Below are 13 films that contain carbon with their density of states near the Fermi level, surface energy and work function, each calculated with r2SCAN using GPAW 26.7.0.

```
crystal,crystal structure,film,DOS within 0.2 eV of the Fermi level (states/eV per atom),surface energy (J/m²),work function (eV)
ZrHf2CN2(110),I4mm,9.1 Å,0.191,1.6,2.37
Y2C(10-11),R-3m,9.1 Å,0.998,1.3,2.88
ZrTiCN(110),P4/mmm,9.0 Å,0.261,1.3,3.04
Nb2C(11-20),CdI2 type,7.8 Å,0.557,3.1,3.33
HfTaNbC3(010),Imm2,9.0 Å,0.227,1.6,3.38
Hf2NbC3(001),I4/mmm,6.8 Å,0.241,1.8,3.45
TiVCN(110),P4/mmm,6.2 Å,0.630,1.5,3.50
Ta2C(10-10),CdI2 type,5.4 Å,0.895,3.7,3.67
VC(001),rock salt,4.1 Å,0.479,1.5,3.89
YC2(001),I4/mmm,9.2 Å,0.361,1.2,4.27
Mo2SiC(100),Pmn2_1,7.5 Å,0.704,2.6,4.42
GeC(001),rock salt,19.5 Å,0.359,0.8,4.63
MoSiC2(11-20),R3m,4.6 Å,0.389,1.9,4.74
```

The work function is largest for MoSiC2(11-20) (4.74 eV) and smallest for ZrHf2CN2(110) (2.37 eV). Work function and density of states near the Fermi level show no clear relation in this table.